Here are volume per atom and density of states near the Fermi level for 7 crystals that contain silicon. None of these are measured. They were calculated with PBEsol in the unnamed plane-wave code. Mean atomic mass comes from the formula alone. No calculation is needed. Not all of these crystals need to exist in practice. Calculations like these do not settle that, and some are only on paper.

| crystal | mean atomic mass (u) | volume per atom (Å³) | DOS within 0.2 eV of the Fermi level (states/eV per atom) |
|---|---|---|---|
| Hf2CuAuSi4 (P-4m2) | 91.23 | 15.6 | 0.40 |
| Ni3IrSi4 (R3) | 60.08 | 11.7 | 0.27 |
| La3Si7 (Cmmm) | 61.33 | 21.1 | 0.51 |
| NiSi (P2_13) | 43.39 | 11.1 | 0.33 |
| PdRu3Si2Ge2 (Pm) | 76.38 | 14.1 | 0.42 |
| CdCu2SiSeO3 (Cm) | 49.32 | 13.7 | 0.17 |
| Co4SiGe (P-6m2) | 56.07 | 10.7 | 0.97 |

The volume per atom ranges from 10.7 Å³ for Co4SiGe to 21.1 Å³ for La3Si7. Compare volume per atom and mean atomic mass. In most cases, the crystal with the larger volume per atom also has the higher mean atomic mass. The tendency does not hold for La3Si7 and Hf2CuAuSi4. The volume per atom is 21.1 Å³ for La3Si7 and 15.6 Å³ for Hf2CuAuSi4. The mean atomic mass is 61.33 u for La3Si7 and 91.23 u for Hf2CuAuSi4, so lower for La3Si7.